Results for crystals of three elements: formation energy and band gap

We calculated formation energy and band gap for 8 crystals of three elements. All values come from PBEsol calculations carried out in VASP 6.6.1.

```json
[
  {"crystal": "Al2GaN3", "structure": "Pmmn", "formation energy (eV/atom)": -0.99, "band gap (eV)": 2.618},
  {"crystal": "Cs2HfCl6", "structure": "Fm-3m", "formation energy (eV/atom)": -2.09, "band gap (eV)": 4.101},
  {"crystal": "CaZnF4", "structure": "Cmmm", "formation energy (eV/atom)": -3.08, "band gap (eV)": 4.839},
  {"crystal": "Li2GaPt", "structure": "F-43m", "formation energy (eV/atom)": -0.65, "band gap (eV)": 0.000},
  {"crystal": "Co2AgPd", "structure": "P2/m", "formation energy (eV/atom)": 0.30, "band gap (eV)": 0.000},
  {"crystal": "Ta3W3N4", "structure": "P4mm", "formation energy (eV/atom)": -0.80, "band gap (eV)": 0.000},
  {"crystal": "B5P3N2", "structure": "Imm2", "formation energy (eV/atom)": -0.43, "band gap (eV)": 0.431},
  {"crystal": "ZnPb4Se5", "structure": "I-4m2", "formation energy (eV/atom)": -0.31, "band gap (eV)": 0.224}
]
```

Crystals with a larger band gap tend to have a lower formation energy, though not in every case. The comparison of B5P3N2 with Ta3W3N4 runs against the tendency: the band gap of B5P3N2 is larger (0.431 eV against 0.000 eV), whereas its formation energy is higher (-0.43 eV/atom against -0.80 eV/atom). Likewise, ZnPb4Se5 has the larger band gap when set against Li2GaPt, at 0.224 eV versus 0.000 eV, while its formation energy, at -0.31 eV/atom, is higher than the -0.65 eV/atom of Li2GaPt. Measured band gaps are usually larger than those calculated with PBEsol.